Results for crystals of space group P-43m that contain selenium: minimum optical phonon frequency, maximum zone-centre phonon frequency without LO shift, bulk modulus and lattice parameter a

Using UPET at the PET-OMat-S+D3(BJ) level, we obtain the minimum optical phonon frequency, maximum zone-centre phonon frequency without LO shift, bulk modulus and lattice parameter a of 7 crystals of space group P-43m that contain selenium, listed in the table.

```
crystal   min. optical phonon at Γ (cm⁻¹)  max. phonon at Γ, no LO shift (cm⁻¹)  bulk modulus (GPa)  a (Å)
Zn4TeSe3                             59.4                                   207                  58   5.77
Mg3PbSe4                             48.9                                   280                  42   6.14
Mg4Te3Se                             45.6                                   294                  40   6.29
Zn4Te3Se                             44.2                                   192                  50   5.98
Mg3HgSe4                             33.1                                   301                  50   5.98
Cd4Te3Se                             27.8                                   167                  43   6.43
Hg4Te3Se                             10.4                                   148                  40   6.46
```

Sorting by bulk modulus, we find that the lattice parameter a mostly falls as the bulk modulus rises. Cd4Te3Se departs from this tendency. Its bulk modulus is higher than that of Mg3PbSe4 (43 GPa against 42 GPa), but its lattice parameter a is larger (6.43 Å against 6.14 Å). Among the crystals, Hg4Te3Se reaches the largest lattice parameter a with 6.46 Å, while Zn4TeSe3 shows the smallest lattice parameter a with 5.77 Å.